## Computed mean nearest-neighbour distance and density of selected crystals of four elements

For 14 crystals of four elements, mean nearest-neighbour distance and density were computed at the PBE level using VASP 6.6.1 and are summarized in the table. The mean atomic mass is not a calculated quantity. It follows directly from the chemical formula.

| crystal | structure | mean atomic mass (u) | mean nearest-neighbour distance (Å) | density (g/cm³) |
|---|---|---|---|---|
| MgSnTeSe | P4/mmm | 87 | 2.99 | 5.30 |
| KYPt2Sb2 | Pmm2 | 127 | 2.82 | 8.62 |
| Zr3HfNb2Zn6 | Cmm2 | 86 | 2.78 | 7.99 |
| GeSnTeS | Cm | 88 | 2.67 | 5.36 |
| MgHfCu2Te4 | I-4 | 105 | 2.66 | 5.72 |
| Hg6TeSe2S3 | P3m1 | 132 | 2.65 | 7.34 |
| ZrTiPt2Si4 | Pm | 80 | 2.58 | 8.69 |
| ScZr2Ru3P3 | Amm2 | 69 | 2.54 | 7.54 |
| MgZn3CdSe5 | R3m | 73 | 2.52 | 4.74 |
| Pd3PtSi2Ge2 | Pm | 89 | 2.48 | 9.32 |
| HfNbAlC | P6_3mc | 78 | 2.39 | 8.28 |
| GaCuPCl | I2_12_12_1 | 50 | 2.32 | 3.78 |
| La2PtSiO6 | P4/mmm | 60 | 2.02 | 7.84 |
| TiSiN2O | Cc | 24 | 1.72 | 2.77 |

A higher mean atomic mass is mostly accompanied by a larger mean nearest-neighbour distance. Hg6TeSe2S3 deviates from this trend: its mean atomic mass (132 u) exceeds that of MgSnTeSe (87 u), yet its mean nearest-neighbour distance (2.65 Å) is smaller than that of MgSnTeSe (2.99 Å). The tendency is also broken by Pd3PtSi2Ge2 relative to Zr3HfNb2Zn6: mean atomic mass of 89 u against 86 u, but mean nearest-neighbour distance of 2.48 Å against 2.78 Å, so the mean nearest-neighbour distance of Pd3PtSi2Ge2 is smaller despite its higher mean atomic mass. MgSnTeSe has the largest mean nearest-neighbour distance in the table (2.99 Å), and TiSiN2O has the smallest mean nearest-neighbour distance (1.72 Å).